We calculated the density, mean nearest-neighbour distance and band gap of 7 crystals of space group P4/mmm that contain iodine with LDA, using CP2K 2026.2, and the results are given below. The mean atomic mass followed directly from the chemical formula.

| crystal | mean atomic mass (u) | density (g/cm³) | mean nearest-neighbour distance (Å) | band gap (eV) |
|---|---|---|---|---|
| Tl3I2Br | 157.8 | 8.06 | 3.462 | 1.23 |
| CsPbI2Br | 134.8 | 5.13 | 3.223 | 0.93 |
| CuI2 | 105.8 | 4.77 | 2.569 | 0.00 |
| MnI2 | 102.9 | 4.13 | 2.688 | 0.00 |
| MgI2 | 92.7 | 3.17 | 2.787 | 0.00 |
| Na3I2Br | 67.1 | 3.94 | 3.309 | 1.92 |
| LaSc2S4I | 60.5 | 3.46 | 2.562 | 0.43 |

At the top of the range in mean nearest-neighbour distance stood Tl3I2Br with 3.462 Å, and at the bottom LaSc2S4I with 2.562 Å. As a tendency, crystals with a larger band gap also showed a larger mean nearest-neighbour distance. A counterexample was LaSc2S4I compared with MnI2. Its band gap of 0.43 eV exceeded the 0.00 eV of MnI2, but its mean nearest-neighbour distance of 2.562 Å was smaller than the 2.688 Å of MnI2.

Compared with measurements, LDA usually gives slightly smaller volumes and therefore slightly higher densities.